### Computed values: net spin moment per atom and band gap of crystals of space group Amm2

The table lists the net spin moment per atom and band gap of 6 crystals of space group Amm2. All values were calculated with HSE06 in VASP. Relaxation of the structures was done first, with PBE.

<table>
<tr><th>crystal</th><th>net moment per atom (μB)</th><th>band gap (eV)</th></tr>
<tr><td>Cd3CoS4</td><td>0.38</td><td>2.25</td></tr>
<tr><td>Ba4Nb2AlFeO12</td><td>0.25</td><td>2.08</td></tr>
<tr><td>TiFeBi2O6</td><td>0.40</td><td>1.87</td></tr>
<tr><td>Cd3CoSe2S2</td><td>0.38</td><td>1.86</td></tr>
<tr><td>IrWO5</td><td>0.16</td><td>0.00</td></tr>
<tr><td>MnCu2SnSe4</td><td>0.60</td><td>0.00</td></tr>
</table>

Here the band gap does not follow the net spin moment per atom in any clear pattern. Of the crystals listed, 3 contain oxygen. Their net spin moment per atom averages 0.27 μB, against 0.45 μB for the others. MnCu2SnSe4 has the largest net spin moment per atom in the table, at 0.60 μB. IrWO5 has the smallest, at 0.16 μB.